Here are 15 point defects in crystals that contain indium with their maximum shift of a host atom, outward shift of the neighbours and defect formation energy. The values come from SevenNet-l3i5 calculations run in SevenNet.

```
crystal      crystal structure                                                       defect  max. shift of a host atom (Å)  mean outward shift of neighbours (Å)  defect formation energy (eV)
MgAlInO4                   R3m          O vacancy (next to 1 Al and 3 Mg), cell of 27 atoms                           0.15                                   0.0                         6.674
Ga2InN3                   P3m1             Ga-on-N antisite (site 1 of 6), cell of 36 atoms                           0.37                                   0.3                         4.778
Al2GaInO6                   Cm          O vacancy (next to 1 Al and 2 Ga), cell of 29 atoms                           0.25                                  −0.1                         4.494
Al2In3P5                   R3m                    P vacancy (site 3 of 5), cell of 29 atoms                           0.33                                   0.3                         3.901
In2CdSe4                 P-42m                                 Cd vacancy, cell of 27 atoms                           0.93                                  −0.7                         2.514
GaIn3N4                   P3m1                    N vacancy (site 3 of 4), cell of 31 atoms                           0.12                                  −0.1                         1.878
In5SbAs4                   R3m            In-on-As antisite (site 1 of 4), cell of 30 atoms                           0.14                                   0.1                         1.363
Al2GaIn3Sb6              P-4m2                                 Al vacancy, cell of 23 atoms                           0.29                                  −0.3                         1.294
Al2GaIn2Sb5                R3m  In-on-Sb antisite (next to 3 Al and 1 In), cell of 30 atoms                           0.06                                   0.0                         1.144
La4InGe4Sn                P4/m                          Sn-on-Ge antisite, cell of 30 atoms                           0.10                                   0.1                         0.281
In4SbP3                  P-43m                           Sb-on-P antisite, cell of 32 atoms                           0.19                                   0.2                         0.254
InHg                      R-3m                                 Hg vacancy, cell of 31 atoms                           0.30                                   0.0                         0.144
GaInSb2                  P-4m2                          In-on-Ga antisite, cell of 32 atoms                           0.14                                   0.1                         0.045
GaIn5P6                   P3m1            Ga-on-In antisite (site 3 of 5), cell of 36 atoms                           0.14                                  −0.1                        −0.377
NbIn3N4                  Pm-3m                   N vacancy (next to 6 In), cell of 31 atoms                           0.41                                  −0.1                        −0.893
```

The highest defect formation energy here belongs to the O vacancy in MgAlInO4, at 6.674 eV. The lowest defect formation energy belongs to the N vacancy in NbIn3N4, at −0.893 eV. I don't see any clear relation between the defect formation energy and the maximum shift of a host atom in this table.